**Calculated change in volume per atom, substitution energy and distance to the site's neighbours for point defects in crystals that contain hafnium**

We start from 16 point defects in crystals that contain hafnium. For each of them the table gives the change in volume per atom, substitution energy and distance to the site's neighbours, calculated at the PBE+D3(BJ) level with GPAW.

| crystal | crystal structure | defect | change in volume (%) | substitution energy (eV) | mean distance to neighbours (Å) |
|---|---|---|---|---|---|
| HfPtSe4 | P-3m1 | La-doped, cell of 24 atoms | 6.9 | -1.89 | 2.9057 |
| Hf3Se2S4 | P-3m1 | Sb-doped, cell of 36 atoms | 0.4 | 2.41 | 2.9337 |
| HfSeS | P3m1 | Al-doped, cell of 24 atoms | -2.0 | 2.77 | 2.5196 |
| ZrHfSe4 | P-3m1 | Cl-doped, cell of 36 atoms | -0.6 | -0.51 | 2.6947 |
| ZrHf3Se3S5 | Pm | P-doped, cell of 24 atoms | -1.3 | 2.47 | 2.5417 |
| ZrHfTe3Se | P3m1 | As-doped, cell of 36 atoms | -0.7 | 0.81 | 2.6318 |
| ZrHf2Se3S3 | P3m1 | Sb-doped, cell of 36 atoms | 0.2 | 3.16 | 2.9413 |
| HfNbS4 | P-3m1 | Sc-doped, cell of 24 atoms | -1.5 | 0.21 | 2.5161 |
| Hf2TiSe3S3 | P3m1 | As-doped, cell of 36 atoms | -0.3 | 1.52 | 2.5343 |
| HfSnS4 | P2/m | Nb-doped, +1.5% biaxial strain in the (100) plane, cell of 24 atoms | -0.5 | 1.77 | 2.4872 |
| ZrHfSnSe6 | P3m1 | Te-doped, cell of 36 atoms | 0.9 | 0.82 | 2.8733 |
| ZrHf2Se6 | P-3m1 | Cl-doped, cell of 36 atoms | -0.5 | -0.77 | 2.6767 |
| HfPt2Te5Se | P3m1 | Bi-doped, cell of 36 atoms | 0.4 | 0.11 | 2.7761 |
| Zr2HfSeS5 | P3m1 | As-doped, cell of 36 atoms | -0.7 | 2.07 | 2.7293 |
| HfTiTe2Se2 | P3m1 | Sb-doped, cell of 24 atoms | -0.9 | 1.09 | 2.8403 |
| ZrHf3SeS7 | Cm | V-doped, cell of 24 atoms | -3.0 | 2.94 | 2.4300 |

In most cases, the crystal with the larger distance to the site's neighbours also has the larger change in volume per atom. A counterexample is found in Sb-doped HfTiTe2Se2 and As-doped Hf2TiSe3S3: 2.8403 Å against 2.5343 Å in distance to the site's neighbours, so Sb-doped HfTiTe2Se2 has the larger distance to the site's neighbours, but -0.9 % against -0.3 % in change in volume per atom, so its change in volume per atom is smaller.

A second exception is P-doped ZrHf3Se3S5 compared with Nb-doped HfSnS4: the distance to the site's neighbours of P-doped ZrHf3Se3S5 is larger (2.5417 Å against 2.4872 Å), yet its change in volume per atom is smaller (-1.3 % against -0.5 %). Of the crystals in the table, Sb-doped ZrHf2Se3S3 has the largest distance to the site's neighbours, 2.9413 Å, and V-doped ZrHf3SeS7 has the smallest, 2.4300 Å. We treat the defects as neutral, and the defect energies are given for exchange of atoms with the pure elements.